# Survey of crystals that contain molybdenum: maximum zone-centre phonon frequency without LO shift, minimum optical phonon frequency, density and mean nearest-neighbour distance

The table lists the maximum zone-centre phonon frequency without LO shift, minimum optical phonon frequency, density and mean nearest-neighbour distance of 8 crystals that contain molybdenum, all calculated with CHGNet 0.3.0 in the chgnet package.

```
crystal             max. phonon at Γ, no LO shift (cm⁻¹)  min. optical phonon at Γ (cm⁻¹)  density (g/cm³)  mean nearest-neighbour distance (Å)
WMo (Cmmm)                                         162.7                               80             14.4                                 2.75
MoP (WC type)                                      270.7                              256              7.2                                 2.46
LaCuMo2O6 (P4/mmm)                                 467.2                             -106              6.2                                 2.16
Mg2TaMoO6 (R3)                                     682.9                              126              6.0                                 2.02
Li2TiMoO6 (R3)                                     714.7                              142              3.8                                 1.90
In2MoO6 (P4_2/mnm)                                 757.2                               43              6.1                                 1.99
NbMoO5 (I4mm)                                      886.9                             -145              3.3                                 1.90
W3MoO12 (Pmm2)                                    1022.6                              -86              6.0                                 1.87
```

There is a tendency for the maximum zone-centre phonon frequency without LO shift to be lower in crystals whose mean nearest-neighbour distance is larger. Compare In2MoO6 with Li2TiMoO6: a larger mean nearest-neighbour distance for In2MoO6 (1.99 Å against 1.90 Å) comes with a higher maximum zone-centre phonon frequency without LO shift (757.2 cm⁻¹ against 714.7 cm⁻¹). Of all entries, WMo shows the largest mean nearest-neighbour distance and W3MoO12 the smallest mean nearest-neighbour distance.

Phonon frequencies below zero in the table are imaginary frequencies. Their presence means the structure cannot be stable in this form.